Mean nearest-neighbour distance and minimum direct gap across single layers

For 10 single layers, the mean nearest-neighbour distance and minimum direct gap given here were computed with r2SCAN+rVV10, using the unnamed code.

```
crystal      mean nearest-neighbour distance (Å)  minimum direct gap (eV)
PbI2                                      3.2376                     3.30
GeBiSbTe4                                 2.9793                     0.69
Bi3SbTe5Se                                2.9746                     1.34
GeSb2Te3Se                                2.9070                     0.93
Sn3Se3S                                   2.6423                     0.86
InSe                                      2.6418                     2.13
NaLiNb2Br12                               2.5454                     1.73
BaSnO2                                    2.2246                     1.30
SrSnO2                                    2.1843                     1.40
CrWO6                                     1.7032                     1.54
```

At 3.30 eV, the minimum direct gap of PbI2 is the largest listed, whereas that of GeBiSbTe4, at 0.69 eV, is the smallest. Within this table there is no discernible connection between the minimum direct gap and the mean nearest-neighbour distance.